# Table of mean nearest-neighbour distance and elastic constant C12 for crystals that contain calcium

We calculated the mean nearest-neighbour distance and elastic constant C12 of 8 crystals that contain calcium with PET-MAD-S 1.6, using UPET. The table collects the results.

```
crystal     structure  mean nearest-neighbour distance (Å)  C12 (GPa)
CaHgH3            R3c                                1.971      42.63
K2CaZnF6       P4/mmm                                2.224      28.08
Ca2Si3B           R32                                2.349      51.03
CaCd2P2         P-3m1                                2.694      39.69
CaCdBiF        P4/nmm                                2.698      23.64
CaHgBr3           R3c                                2.935      27.76
CaZrAg2Pb2      P-62m                                2.938      46.71
CaLiIn2         F-43m                                3.139      36.34
```

Knowing the elastic constant C12 of a crystal in this table tells us little about its mean nearest-neighbour distance. The mean nearest-neighbour distance ranges from 1.971 Å for CaHgH3 up to 3.139 Å for CaLiIn2.